I used VASP with r2SCAN to calculate the formation energy and mean nearest-neighbour distance of 14 crystals that contain silicon, and the table lists the results.

| crystal | structure | formation energy (eV/atom) | mean nearest-neighbour distance (Å) |
|---|---|---|---|
| BaSiF6 | R-3m | -3.842 | 1.8337 |
| La4ZrSi2O12 | R-3 | -3.524 | 1.9615 |
| Ti3SiO8 | Immm | -3.203 | 1.8541 |
| TiSi2GeO8 | P3m1 | -2.700 | 1.6606 |
| HfSiGeSnO8 | I-4m2 | -2.402 | 1.7719 |
| LaSi2 | I4_1/amd | -0.711 | 2.6018 |
| ZrCo6Si2Ge4 | P-6m2 | -0.310 | 2.3946 |
| Zr3Si5C8 | P-4 | -0.147 | 1.9567 |
| ZrW3Si4Ge | Cm | -0.064 | 2.6094 |
| Si5Ge5Sn2 | P3m1 | 0.082 | 2.4230 |
| Si7GeSn2 | R3m | 0.116 | 2.3996 |
| MgSi2B2 | Pnnm | 0.138 | 2.0866 |
| Si5C | I-4m2 | 0.225 | 2.1672 |
| Si7Pb9 | Cm | 0.384 | 2.6427 |

- Of the crystals in the table, Si7Pb9 has the highest formation energy (0.384 eV/atom) and BaSiF6 the lowest (-3.842 eV/atom).
- Crystals with a higher formation energy mostly have a larger mean nearest-neighbour distance as well.
- Compared with LaSi2, MgSi2B2 has a higher formation energy, 0.138 eV/atom against -0.711 eV/atom. Its mean nearest-neighbour distance, however, is smaller: 2.0866 Å for MgSi2B2 and 2.6018 Å for LaSi2.
- Taking the 4 crystals that contain oxygen as a group, I obtain a mean formation energy of -2.957 eV/atom, against -0.413 eV/atom for all other entries.